## A table of change in volume per atom, distance to the site's neighbours and maximum gap near the Fermi level for point defects in crystals that contain arsenic

Below are the change in volume per atom, distance to the site's neighbours and maximum gap near the Fermi level of 11 point defects in crystals that contain arsenic. None of these numbers comes from experiment. They were all calculated in VASP 6.6.1 at the r2SCAN level.

```
crystal     crystal structure                      defect  change in volume (%)  mean distance to neighbours (Å)  max. gap near the Fermi level (eV)
B3SbAs2                  P3m1  Si-doped, cell of 24 atoms                  −0.7                             2.06                               0.831
Mg3SbAs                  Pmm2                    12.5% Ge                  −1.4                             2.69                               0.633
BAs               zinc blende  Ga-doped, cell of 32 atoms                   3.6                             2.31                               1.309
Al2GaAs3                 P3m1  Sb-doped, cell of 24 atoms                   2.1                             2.59                               1.313
Cd2As3I                  C2/c                      25% Se                  −2.4                             2.67                               1.069
Al5Sb2As2P                 Cm  Te-doped, cell of 30 atoms                  −0.3                             2.72                               1.185
Ga3In2As5                 R3m  Zn-doped, cell of 30 atoms                  −2.0                             2.43                               0.213
AlGa2AsP2                P3m1  Si-doped, cell of 24 atoms                  −0.7                             2.35                               1.526
AlAs                 wurtzite  Ge-doped, cell of 36 atoms                   0.5                             2.53                               0.883
AlInAsP                  Pmm2  Sn-doped, cell of 32 atoms                   2.1                             2.65                               1.195
In5As4P                    Cm                      10% Zn                  −2.7                             2.45                               0.387
```

Now compare change in volume per atom and maximum gap near the Fermi level. Crystals with a larger change in volume per atom mostly have a larger maximum gap near the Fermi level as well. This is a tendency, not a strict rule. Not every pair follows the trend. For Sn-doped AlInAsP the change in volume per atom is 2.1 % and the maximum gap near the Fermi level is 1.195 eV. For Si-doped AlGa2AsP2 they are −0.7 % and 1.526 eV. So Sn-doped AlInAsP has the larger change in volume per atom, but its maximum gap near the Fermi level is smaller. Which crystal has the largest maximum gap near the Fermi level? It is Si-doped AlGa2AsP2, at 1.526 eV. The smallest belongs to Zn-doped Ga3In2As5, at 0.213 eV.